## Volume per atom and formation energy for a set of crystals of space group Im-3m

The table lists the volume per atom and formation energy of 9 crystals of space group Im-3m, calculated with LDA in VASP. The calculations do not provide the mean atomic mass. It is obtained from the formula of each crystal.

| crystal | volume per atom (Å³) | formation energy (eV/atom) | mean atomic mass (u) |
|---|---|---|---|
| Fe7Pd | 11.2 | 0.1210 | 62 |
| Pt3Si7 | 15.5 | −0.2566 | 78 |
| In3Pd12Pb | 15.5 | −0.4106 | 114 |
| RuMo7 | 14.9 | 0.0741 | 97 |
| Al7Pt3 | 16.4 | −0.7976 | 77 |
| Fe7Ru | 10.9 | 0.0935 | 61 |
| Ga7Pt3 | 16.5 | −0.5421 | 107 |
| MoTe3O12 | 13.3 | −1.3686 | 42 |
| Cs3KCl4 | 30.1 | −2.1240 | 72 |

There is a tendency for the volume per atom to be smaller where the formation energy is higher. The tendency does not hold for Pt3Si7 and MoTe3O12. Although Pt3Si7 has a higher formation energy, −0.2566 eV/atom compared with −1.3686 eV/atom, its volume per atom of 15.5 Å³ is larger than the 13.3 Å³ of MoTe3O12. Across the table, the volume per atom spans from 10.9 Å³ for Fe7Ru up to 30.1 Å³ for Cs3KCl4.